I calculated volume per atom and density for 14 crystals of space group I4/mmm with rev-vdW-DF2, using CP2K. The results are collected in the table below. Unlike the other values, the mean atomic mass follows from the formula alone.

| crystal | volume per atom (Å³) | mean atomic mass (u) | density (g/cm³) |
|---|---|---|---|
| NbAl3 | 16.029 | 43.46 | 4.50 |
| Na2PdI2Br4 | 32.006 | 80.65 | 4.18 |
| YAl8Cu4 | 15.394 | 43.00 | 4.64 |
| NbRe2 | 15.829 | 155.11 | 16.27 |
| ZrAu2 | 18.746 | 161.72 | 14.33 |
| ZrCo2Si2 | 13.440 | 53.05 | 6.55 |
| TiAl3 | 15.895 | 32.20 | 3.36 |
| LaAl8Cu4 | 15.955 | 46.84 | 4.88 |
| YAu2 | 20.711 | 160.95 | 12.90 |
| HfTa2C3 | 11.375 | 96.07 | 14.02 |
| LiCl | 20.163 | 21.20 | 1.75 |
| ScAl8Cu4 | 15.005 | 39.62 | 4.38 |
| LuAl8Cu4 | 15.200 | 49.62 | 5.42 |
| HgBr | 30.996 | 140.25 | 7.51 |

- The largest volume per atom in the table belongs to Na2PdI2Br4 (32.006 Å³), the smallest to HfTa2C3 (11.375 Å³).
- I see no clear relation between the mean atomic mass and the volume per atom in this table.
- Down the group, the volume per atom grows from one member to the next: ScAl8Cu4 15.005 Å³, YAl8Cu4 15.394 Å³, LaAl8Cu4 15.955 Å³.